Calculated distance to the site's neighbours and change in volume per atom of point defects in crystals that contain niobium

Calculations with MACE-MPA-0 in MACE gave the distance to the site's neighbours and change in volume per atom of 7 point defects in crystals that contain niobium, which are collected in the table below.

| crystal | crystal structure | defect | mean distance to neighbours (Å) | change in volume (%) |
|---|---|---|---|---|
| LuNbSi2O8 | I-4m2 | B-doped, cell of 36 atoms | 1.533 | -2.0 |
| NbMo2 | CdI2 type | 11.1% Sn, +2.4% biaxial strain in the (0001) plane | 2.838 | 0.5 |
| K2TaNbO6 | Amm2 | Cl-doped, cell of 30 atoms | 2.510 | 3.8 |
| NbN | WC type | 5.56% S | 2.360 | 2.3 |
| Nb4CoSi | P4/mcc | Al-doped, cell of 24 atoms | 2.688 | 0.8 |
| Nb6BiSb | Pm-3 | Cd-doped, cell of 32 atoms | 3.006 | 0.2 |
| NaLiNb2O6 | R3 | 8.33% N | 2.158 | 5.4 |

Within this table, the change in volume per atom showed no consistent dependence on the distance to the site's neighbours. Of the crystals in the table, NaLiNb2O6 with 8.33% N had the largest change in volume per atom, at 5.4 %, and B-doped LuNbSi2O8 the smallest, at -2.0 %.